Using MACE at the MACE-MPA-0 level, we calculated the lattice parameter a, minimum optical phonon frequency and formation energy of 10 crystals of the Cu3Au type. The results are tabulated below.

| crystal | a (Å) | min. optical phonon at Γ (cm⁻¹) | formation energy (eV/atom) |
|---|---|---|---|
| ScPd3 | 4.034 | 124.22 | −0.85 |
| VIr3 | 3.840 | 112.06 | −0.47 |
| GaNi3 | 3.581 | 158.14 | −0.29 |
| AlFe3 | 3.619 | 176.44 | −0.18 |
| NaPb3 | 4.923 | 46.77 | −0.12 |
| Ti3Cu | 3.966 | 128.37 | 0.02 |
| Ta3Ni | 3.989 | 64.37 | 0.05 |
| TiAg3 | 4.153 | 86.85 | 0.21 |
| NbMo3 | 4.093 | 70.13 | 0.40 |
| NbAg3 | 4.199 | 86.82 | 0.50 |

NaPb3 tops the table for lattice parameter a with 4.923 Å, while GaNi3 comes last with 3.581 Å. The lattice parameter a and the minimum optical phonon frequency broadly move in opposite directions: crystals with a larger lattice parameter a mostly show a lower minimum optical phonon frequency.

For TiAg3 and Ta3Ni the pattern is reversed: TiAg3 has the larger lattice parameter a (4.153 Å vs 3.989 Å) but the higher minimum optical phonon frequency (86.85 cm⁻¹ vs 64.37 cm⁻¹). For ScPd3, the lattice parameter a is 4.034 Å and the minimum optical phonon frequency 124.22 cm⁻¹. For Ta3Ni, the figures are 3.989 Å and 64.37 cm⁻¹, so a similar lattice parameter a comes with a clearly different minimum optical phonon frequency.